The table lists 10 crystals that contain sulfur with their net spin moments per atom, calculated with PBEsol in GPAW 26.7.0. A relaxation with PBE preceded these calculations and fixed the structures. The mean atomic mass was obtained from the chemical formula rather than from the calculations.

```
crystal	structure	mean atomic mass (u)	net moment per atom (μB)
MnFeS2O8	C2/m	25.24	0.750
MnCdS2	R3m	57.87	1.250
CrCuS2	P-3m1	44.92	0.747
Rb4MoS4	P-43m	62.90	0.222
MnPbS2	C2/m	81.56	0.000
Fe4S3O3	R32	36.76	0.971
Cs2BaTiS4	P-3m1	72.41	0.076
Cd3NiS4	Amm2	65.52	0.233
MgMnS2	Cm	35.84	1.248
YFeAsS	P4/nmm	62.93	0.458
```

Among these crystals, MnPbS2 has the smallest net spin moment per atom, 0.000 μB, while that of MnCdS2 is largest, 1.250 μB. A larger net spin moment per atom tends to go with a lower mean atomic mass in this table. For MnCdS2 and MnFeS2O8, the net spin moment per atom is 1.250 μB and 0.750 μB, and the mean atomic mass is 57.87 u and 25.24 u. Here the crystal with the larger net spin moment per atom has the higher mean atomic mass, against the tendency.